### Lattice parameter c, volume per atom and density of crystals of the CdI2 type

The table lists lattice parameter c, volume per atom and density for 16 crystals of the CdI2 type. All values were calculated with r2SCAN+D3(BJ) in the unnamed plane-wave code.

```
crystal  c (Å)  volume per atom (Å³)  density (g/cm³)
MgI2     6.903                34.382             4.48
HfTe2    6.765                30.838             7.78
SiTe2    6.733                27.756             5.65
SnSe2    6.229                26.298             5.82
HfSe2    6.209                25.218             7.38
SnS2     5.955                23.014             4.40
TaS2     5.926                19.338             7.01
HfS2     5.878                22.352             6.01
CdCl2    5.845                24.831             4.09
VS2      5.785                16.847             3.78
TiS2     5.697                19.049             3.25
PtSe2    5.227                20.994             9.31
PdTe2    5.149                24.343             8.22
PtS2     5.089                18.532             7.74
TaO2     4.706                12.456             9.46
GeO2     4.596                10.854             5.34
```

A tendency is seen: as the volume per atom rises, the lattice parameter c mostly rises with it. The trend is not followed by PdTe2 and TaS2. The volume per atom of PdTe2 is larger (24.343 Å³, against 19.338 Å³ for TaS2), while the lattice parameter c of PdTe2, at 5.149 Å, is smaller than the 5.926 Å of TaS2. For the series HfS2 5.878 Å, HfSe2 6.209 Å, HfTe2 6.765 Å, one element is replaced by the next heavier member of its group each time. The lattice parameter c rises at every step.